## Crystals that contain barium: calculated c-axis product of resistivity and mean free path, minimum optical phonon frequency and c-axis phonon-limited resistivity at 300 K

Listed below are 6 crystals that contain barium, each with its c-axis product of resistivity and mean free path, minimum optical phonon frequency and c-axis phonon-limited resistivity at 300 K as calculated with PBEsol in the unnamed code.

| crystal | structure | c-axis product of resistivity and mean free path (×10⁻¹⁶ Ω m²) | min. optical phonon at Γ (cm⁻¹) | c-axis phonon-limited resistivity at 300 K (μΩ cm) |
|---|---|---|---|---|
| BaGa3Pt | I4mm | 23.275 | 73 | 39.80 |
| BaAlGa | P-6m2 | 41.540 | 86 | 236.29 |
| BaAuSi2Ge | I4mm | 69.220 | 90 | 74.15 |
| BaGa3Cu | I4mm | 19.723 | 82 | 30.55 |
| BaAl4 | I4/mmm | 52.136 | 77 | 51.43 |
| BaAl2AuGe | I4mm | 50.806 | 83 | 69.56 |

Between BaGa3Pt and BaAuSi2Ge lies the full spread in minimum optical phonon frequency, from 73 cm⁻¹ to 90 cm⁻¹. As a rule, the minimum optical phonon frequency tends to be higher where the c-axis phonon-limited resistivity at 300 K is higher. For BaGa3Pt, the c-axis phonon-limited resistivity at 300 K of 39.80 μΩ cm exceeds the 30.55 μΩ cm of BaGa3Cu, yet its minimum optical phonon frequency is lower, 73 cm⁻¹ against 82 cm⁻¹, contrary to the trend.